**Maximum atomic spin moments of crystals that contain selenium**

The table lists maximum atomic spin moments for 11 crystals that contain selenium, calculated with r2SCAN in VASP. All crystal structures had been relaxed with PBEsol before these calculations. Unlike the other columns, the mean atomic mass is fixed by the formula alone.

```
crystal       structure  mean atomic mass (u)  max. spin moment of an atom (μB)
Li2VSe2            Fmm2                    45                               2.6
KTiSeO             Pmm2                    45                               0.9
LiFeSe2          P6_3mc                    55                               1.2
FeSe          NiAs type                    67                               2.5
Mn5Se8             C2/m                    70                               3.5
CdFeSeS              Cm                    70                               3.3
ZrVSe4           P4/mmm                    76                               2.0
MnIn2AgSe2S2       Fmm2                    77                               4.2
Mn2TeSe            C222                    79                               4.2
Cr3Ag2TeSe6       P-62m                    81                               2.6
MnHgSe2            P3m1                   103                               4.4
```

- Sorting by maximum atomic spin moment roughly sorts by mean atomic mass as well, with higher mean atomic masses mostly among crystals of larger maximum atomic spin moment.
- An exception: Li2VSe2 has a larger maximum atomic spin moment than ZrVSe4 (2.6 μB against 2.0 μB), yet its mean atomic mass is lower (45 u against 76 u).
- Likewise, Mn5Se8 has a larger maximum atomic spin moment than Cr3Ag2TeSe6 (3.5 μB vs. 2.6 μB), while its mean atomic mass is lower (70 u vs. 81 u).
- MnHgSe2 has the largest maximum atomic spin moment in the table (4.4 μB), and KTiSeO has the smallest maximum atomic spin moment (0.9 μB).